The table lists the effective hole mass and minimum direct gap of 7 crystals that contain potassium, calculated with PW91 in FLEUR. The crystal structures had been relaxed beforehand with PBEsol.

| crystal | hole mass (mₑ) | minimum direct gap (eV) |
|---|---|---|
| KPb2PCl2 (P-6m2) | 0.61 | 0.575 |
| KTlBr2 (P-3m1) | 1.06 | 3.192 |
| KCuAgI3 (Pmm2) | 0.74 | 1.613 |
| K2BrCl (P4/mmm) | 1.38 | 4.848 |
| KScTi2O6 (I-42m) | 1.12 | 2.071 |
| KTlI2 (P-3m1) | 1.09 | 2.903 |
| KTlCl2 (P-3m1) | 1.23 | 3.688 |

On the whole, the minimum direct gap is larger where the effective hole mass is larger, although the tendency is not strict. An exception is seen for KScTi2O6 and KTlBr2: KScTi2O6 has the larger effective hole mass of the two (1.12 mₑ against 1.06 mₑ), yet its minimum direct gap is smaller (2.071 eV against 3.192 eV). Of the crystals listed, K2BrCl has the largest minimum direct gap, at 4.848 eV, and KPb2PCl2 the smallest, at 0.575 eV.